Mean nearest-neighbour distance and formation energy in a set of crystals of space group Pmmn

For 14 crystals of space group Pmmn, the mean nearest-neighbour distance and formation energy were calculated with PBE using the unnamed code, and the results are given below.

| crystal | mean nearest-neighbour distance (Å) | formation energy (eV/atom) |
|---|---|---|
| TiNb | 2.747 | 0.0951 |
| Ag3Sn | 2.986 | -0.0243 |
| WSiGe | 2.642 | -0.1155 |
| TaNi3 | 2.537 | -0.3632 |
| CoRuSi4 | 2.306 | -0.3878 |
| CoNiSi4 | 2.312 | -0.4474 |
| NaSbSe2 | 2.862 | -0.6283 |
| LiSbSe2 | 2.768 | -0.6335 |
| SrLaPd4Ge4 | 2.694 | -0.7677 |
| ZrTiSe4 | 2.557 | -1.1058 |
| HfVN2 | 2.146 | -1.2556 |
| CaCo2O4 | 1.969 | -1.6456 |
| BaSrO4 | 1.887 | -1.8719 |
| BaSrCuO3 | 2.171 | -2.0044 |

The formation energy ranges from -2.0044 eV/atom for BaSrCuO3 to 0.0951 eV/atom for TiNb. The formation energy and the mean nearest-neighbour distance tend to rise together: a higher formation energy usually goes with a larger mean nearest-neighbour distance. WSiGe and NaSbSe2 break the pattern. The formation energy is -0.1155 eV/atom for WSiGe and -0.6283 eV/atom for NaSbSe2, yet the mean nearest-neighbour distance of WSiGe, 2.642 Å, is smaller than the 2.862 Å of NaSbSe2. The comparison of TaNi3 and LiSbSe2 gives one more exception. For TaNi3, the formation energy is -0.3632 eV/atom and the mean nearest-neighbour distance is 2.537 Å, while for LiSbSe2 they are -0.6335 eV/atom and 2.768 Å, so here the higher formation energy comes with a mean nearest-neighbour distance that is smaller. Taking the 3 crystals that contain oxygen separately, their mean formation energy is -1.8406 eV/atom, compared with -0.5122 eV/atom for the remaining crystals.